### Table of minimum optical phonon frequency, formation energy and mean nearest-neighbour distance for crystals that contain zinc

Calculations with r2SCAN+SOC in the unnamed code gave the minimum optical phonon frequency, formation energy and mean nearest-neighbour distance of 6 crystals that contain zinc shown in the table. Mean atomic mass is derived from the formula, not from the calculations.

| crystal | structure | mean atomic mass (u) | min. optical phonon at Γ (cm⁻¹) | formation energy (eV/atom) | mean nearest-neighbour distance (Å) |
|---|---|---|---|---|---|
| ZnHg2Te3 | C2 | 141.56 | 25 | -0.258 | 2.68 |
| TaZn2 | cubic Laves | 103.90 | 105 | -0.151 | 2.63 |
| NbZn2 | cubic Laves | 74.56 | 107 | -0.229 | 2.64 |
| ZrZn2 | cubic Laves | 73.99 | 108 | -0.326 | 2.75 |
| MgZn2 | cubic Laves | 51.69 | 85 | -0.148 | 2.72 |
| ZnAlC | half-Heusler | 34.79 | 178 | 0.809 | 2.28 |

- Among the crystals listed, minimum optical phonon frequency is highest for ZnAlC and lowest for ZnHg2Te3, with 178 cm⁻¹ and 25 cm⁻¹ respectively.
- Crystals with a higher minimum optical phonon frequency tend to have a lower mean atomic mass.
- One exception: minimum optical phonon frequency is 107 cm⁻¹ for NbZn2 and 85 cm⁻¹ for MgZn2, while mean atomic mass is 74.56 u for NbZn2 and 51.69 u for MgZn2, so the mean atomic mass of NbZn2 is higher despite its higher minimum optical phonon frequency.